Crystals of two elements: Poisson's ratio, Young's modulus, bulk modulus and formation energy

The table below lists the Poisson's ratio, Young's modulus, bulk modulus and formation energy of 6 crystals of two elements, all calculated with SevenNet-l3i5+D3(BJ) in SevenNet.

| crystal | structure | Poisson's ratio | Young's modulus (GPa) | bulk modulus (GPa) | formation energy (eV/atom) |
|---|---|---|---|---|---|
| SiO2 | P3_221 | 0.09 | 91.22 | 37.5 | −2.8229 |
| HfO2 | P4_2/nmc | 0.34 | 179.82 | 184.3 | −3.5795 |
| Se3Cl2 | P2_1/c | 0.31 | 16.42 | 14.2 | −0.2308 |
| Sc2Te3 | R-3m | 0.25 | 42.79 | 28.4 | −1.2134 |
| PBr3 | P6_3 | 0.28 | 10.26 | 7.7 | −0.5752 |
| Sb2Se5 | C2/m | 0.23 | 23.64 | 14.7 | −0.0638 |

The highest formation energy in the table belongs to Sb2Se5 (−0.0638 eV/atom), and the lowest to HfO2 (−3.5795 eV/atom). The Young's moduli and formation energies broadly run against each other: where the Young's modulus is higher, the formation energy is mostly lower. A case that does not fit is the comparison of Sb2Se5 (Young's modulus 23.64 GPa, formation energy −0.0638 eV/atom) with PBr3 (Young's modulus 10.26 GPa, formation energy −0.5752 eV/atom), where the higher Young's modulus is accompanied by a higher formation energy.